Table of surface energy and density of states near the Fermi level for films that contain copper

The table lists the surface energy and density of states near the Fermi level of 12 films that contain copper, calculated with PBEsol in Quantum ESPRESSO.

| crystal | crystal structure | film | surface energy (J/m²) | DOS within 0.2 eV of the Fermi level (states/eV per atom) |
|---|---|---|---|---|
| CuSe2(010) | Pnnm | 6.1 Å | 0.2 | 0.5 |
| CuAu2(0001) | P-3m1 | 19.9 Å | 0.8 | 0.3 |
| Al2Cu(110) | antifluorite | 6.1 Å | 1.5 | 0.4 |
| Al3NiCu(11-20) | P3m1 | 4.1 Å | 1.6 | 0.5 |
| Cu5Pt(100) | C2/m | 10.5 Å | 1.9 | 0.4 |
| CuAu2Pt3(100) | C2/m | 17.0 Å | 1.9 | 0.6 |
| Ti2CuAg(110) | P4mm | 8.9 Å | 1.9 | 0.9 |
| ZrAlCu2(110) | Heusler | 8.7 Å | 1.9 | 0.5 |
| CuRuBC(010) | Amm2 | 5.3 Å | 2.0 | 0.8 |
| Cu3Pt2(10-11) | R-3m | 9.2 Å | 2.1 | 0.7 |
| NiCu3Ru(110) | I4mm | 5.3 Å | 2.3 | 1.2 |
| NiCu2Pt(010) | C2/m | 7.9 Å | 2.3 | 1.0 |

The highest density of states near the Fermi level in the table is found for NiCu3Ru(110) (1.2 states/eV per atom), the lowest for CuAu2(0001) (0.3 states/eV per atom). The density of states near the Fermi level and the surface energy tend to rise together, with a higher density of states near the Fermi level usually accompanied by a higher surface energy. An exception is seen for CuSe2(010) and Cu5Pt(100): CuSe2(010) has the higher density of states near the Fermi level of the two (0.5 states/eV per atom against 0.4 states/eV per atom), yet its surface energy is lower (0.2 J/m² against 1.9 J/m²). If the table is divided, the 3 crystals that contain nickel give a mean density of states near the Fermi level of 0.9 states/eV per atom, and the others give 0.6 states/eV per atom.